## Minimum direct gap, electron affinity and ionisation energy in films with (11-20) faces

We use VASP 6.6.1 to calculate, with PBEsol, the minimum direct gap, electron affinity and ionisation energy of 14 films with (11-20) faces. The table collects the results. Before these calculations, we relax the crystal structures with r2SCAN.

| crystal | crystal structure | film | minimum direct gap (eV) | electron affinity (eV) | ionisation energy (eV) |
|---|---|---|---|---|---|
| PbSbAsO6(11-20) | P312 | 10.4 Å | 2.593 | 4.57 | 7.2 |
| LiTaO3(11-20) | R3c | 10.4 Å | 3.513 | 3.33 | 6.8 |
| InGaZnO4(11-20) | R3m | 8.2 Å | 1.517 | 4.67 | 6.0 |
| MgCdSe2(11-20) | R3m | 6.5 Å | 1.982 | 3.87 | 5.9 |
| CsGeCl3(11-20) | R3m | 7.7 Å | 3.110 | 2.72 | 5.8 |
| Cd3Hg2Se2S3(11-20) | R3m | 8.6 Å | 1.099 | 4.58 | 5.7 |
| MgO(11-20) | wurtzite | 9.9 Å | 3.134 | 2.51 | 5.6 |
| B2PN(11-20) | R3m | 5.8 Å | 1.154 | 4.24 | 5.4 |
| Y2ScAlO6(11-20) | P-6m2 | 7.1 Å | 3.212 | 1.91 | 5.1 |
| AlGa2In2Sb5(11-20) | R3m | 4.5 Å | 1.312 | 3.83 | 4.9 |
| Ge2SnTe2Se(11-20) | P3m1 | 4.2 Å | 1.035 | 3.95 | 4.8 |
| ScInN2(11-20) | P3m1 | 5.3 Å | 1.116 | 3.56 | 4.4 |
| BaCd2P2(11-20) | P-3m1 | 4.5 Å | 1.076 | 2.93 | 4.0 |
| SrGaSiH(11-20) | P3m1 | 8.4 Å | 0.695 | 3.41 | 3.9 |

- Crystals with a higher ionisation energy mostly have a larger minimum direct gap as well.
- Compare InGaZnO4(11-20) and Y2ScAlO6(11-20). The ionisation energy of InGaZnO4(11-20) is higher, 6.0 eV against 5.1 eV, but its minimum direct gap is smaller: 1.517 eV against 3.212 eV.
- Of all entries, PbSbAsO6(11-20) shows the highest ionisation energy (7.2 eV), while SrGaSiH(11-20) shows the lowest ionisation energy (3.9 eV).